The table below lists the mean nearest-neighbour distance and minimum direct gap of 8 films with (010) faces that contain arsenic, all calculated at the PBEsol level with GPAW 26.7.0.

```
crystal           crystal structure                    film  mean nearest-neighbour distance (Å)  minimum direct gap (eV)
Cd2BiAs(010)                      –  8 Å, Bi at the surface                                 2.70                     0.37
GaInAs2(010)                     Cm                   6.2 Å                                 2.51                     0.65
Ga2In2SbAs3(010)                 Cm                   8.5 Å                                 2.53                     0.95
In4AsP3(010)                     Cm                  10.5 Å                                 2.53                     1.19
AlB3As2P2(010)                   Cm                   3.4 Å                                 1.96                     1.32
Al2In3As2P3(010)                 Cm                   8.2 Å                                 2.42                     1.38
Al2AsP(010)                  Pmc2_1                  13.6 Å                                 2.39                     1.49
Al4As3P(010)                     Cm                   4.0 Å                                 2.36                     2.11
```

Of the crystals in the table, Al4As3P(010) has the largest minimum direct gap, at 2.11 eV, and Cd2BiAs(010) the smallest, at 0.37 eV. There is a general tendency for the mean nearest-neighbour distance to be smaller in those crystals whose minimum direct gap is larger.

Compare Al2AsP(010) with AlB3As2P2(010): the minimum direct gap is larger for Al2AsP(010) (1.49 eV, against 1.32 eV), whereas the mean nearest-neighbour distance is larger (2.39 Å, against 1.96 Å). Those crystals that contain phosphorus, 5 in number, average 1.50 eV in minimum direct gap, whereas the rest average 0.66 eV.